Crystals with the Heusler structure: elastic constant C11, Fermi velocity and lattice parameter a

This table shows the elastic constant C11, Fermi velocity and lattice parameter a of 17 crystals with the Heusler structure. None of the values is measured: all were calculated in SIESTA 5.4.2 with PBE.

```
crystal,C11 (GPa),mean Fermi velocity (×10⁵ m/s),a (Å)
Al2FeRh,314.39,3.9,5.89
Al2RhOs,378.65,8.0,6.03
TiCo2Hg,217.09,2.7,6.07
TiAlRu2,334.31,3.3,6.10
LiZn2Au,92.41,13.1,6.17
TiTaRu2,311.49,3.4,6.27
TiNbRu2,296.05,3.3,6.27
Li2InCu,52.60,10.5,6.30
Zn2AgAu,129.54,14.6,6.31
TaAgRu2,261.04,2.8,6.31
ScZn2Au,127.12,6.5,6.39
Zn2CdAg,105.63,15.4,6.43
LuMgZn2,119.85,8.5,6.69
Li2LaGa,69.09,3.7,6.92
LuMgHg2,125.76,9.7,6.97
Li2LaSn,86.19,6.4,7.06
Li2LaCd,50.98,2.6,7.20
```

Among the crystals in the table, Al2RhOs has the highest elastic constant C11 (378.65 GPa), and Li2LaCd has the lowest elastic constant C11 (50.98 GPa). The lattice parameter a and the elastic constant C11 tend to move in opposite directions: where the lattice parameter a is larger, the elastic constant C11 is mostly lower.

An exception is LuMgHg2. Its lattice parameter a (6.97 Å) is larger than that of Li2InCu (6.30 Å), while its elastic constant C11 (125.76 GPa) is higher than that of Li2InCu (52.60 GPa). Likewise, Zn2AgAu has a larger lattice parameter a than LiZn2Au (6.31 Å and 6.17 Å), and still its elastic constant C11 is higher, at 129.54 GPa for Zn2AgAu and 92.41 GPa for LiZn2Au. Although Al2RhOs and TiCo2Hg differ little in lattice parameter a (6.03 Å against 6.07 Å), their elastic constants C11 are clearly apart: 378.65 GPa against 217.09 GPa. If we take the 3 crystals that contain aluminium, their mean elastic constant C11 is 342.45 GPa. For the remaining crystals it is 146.06 GPa.